**Results for crystals that contain bromine: elastic constant C13, elastic constant C11, elastic constant C12 and elastic constant C33**

All values below come from PBE+D3(BJ) calculations in GPAW 26.7.0 and give the elastic constant C13, elastic constant C11, elastic constant C12 and elastic constant C33 of 13 crystals that contain bromine.

```
crystal    structure  C13 (GPa)  C11 (GPa)  C12 (GPa)  C33 (GPa)
CuBr        wurtzite       41.1       62.7         45       79.8
MoAsBr           R3m       22.9      161.5         36       69.7
TiPBr           P3m1        9.1      113.2         23       53.1
ZrAsBr          P3m1        9.4       92.5         20       44.0
Mg2AsBr          R3m       14.6       64.0         38       32.7
VBr2       CdI2 type       11.8       71.2         20       26.5
ZnGeBr6           R3        4.1       45.1         18       22.4
CdBr2           R-3m        9.4       48.1         18       21.8
TiPbBr6           R3        6.1       23.9         13       20.0
CuBr2         P4/mmm       -0.8      116.7         39       18.6
CdHgI2Br2      P-4m2       11.6       31.5          5       14.8
HgIBr          P-4m2       12.0       31.0          6       14.8
CdIBr          P-4m2       11.2       32.8          5       14.5
```

- A higher elastic constant C12 mostly goes with a higher elastic constant C11.
- Compare CuBr with TiPBr: the elastic constant C12 of CuBr is higher at 45 GPa (against 23 GPa), but its elastic constant C11 of 62.7 GPa is lower than the 113.2 GPa of TiPBr.
- Compare also TiPbBr6 with CdIBr: the higher elastic constant C12 belongs to TiPbBr6 at 13 GPa, against 5 GPa for CdIBr, yet TiPbBr6 has the lower elastic constant C11, 23.9 GPa against 32.8 GPa.